The table below gives the band gap and volume per atom of 7 crystals that contain lead, calculated with WC in SIESTA 5.4.2. The column for mean atomic mass requires no calculation, since it follows from the formula.

| crystal | band gap (eV) | volume per atom (Å³) | mean atomic mass (u) |
|---|---|---|---|
| BaPb2 (CdI2 type) | 0.0 | 36.642 | 184 |
| SnPbTeSe (P4/mmm) | 0.0 | 30.555 | 133 |
| SrPbO2 (P4/mmm) | 0.2 | 17.227 | 82 |
| PbSbAsO6 (P312) | 1.7 | 13.992 | 56 |
| HfPbO3 (Pnma) | 2.6 | 13.778 | 87 |
| ZrTiPb2O6 (P4/mmm) | 1.6 | 13.264 | 65 |
| BaTi2PbO6 (Amm2) | 1.7 | 12.616 | 54 |

- The mean atomic mass and the volume per atom tend to rise together: crystals with a higher mean atomic mass mostly show a larger volume per atom.
- For HfPbO3 and SrPbO2 the tendency is reversed. The mean atomic mass is 87 u for HfPbO3 and 82 u for SrPbO2, while the volume per atom is 13.778 Å³ and 17.227 Å³, so that the volume per atom of HfPbO3 is smaller despite its higher mean atomic mass.
- Of the crystals in the table, BaPb2 has the largest volume per atom, at 36.642 Å³, and BaTi2PbO6 has the smallest volume per atom, at 12.616 Å³.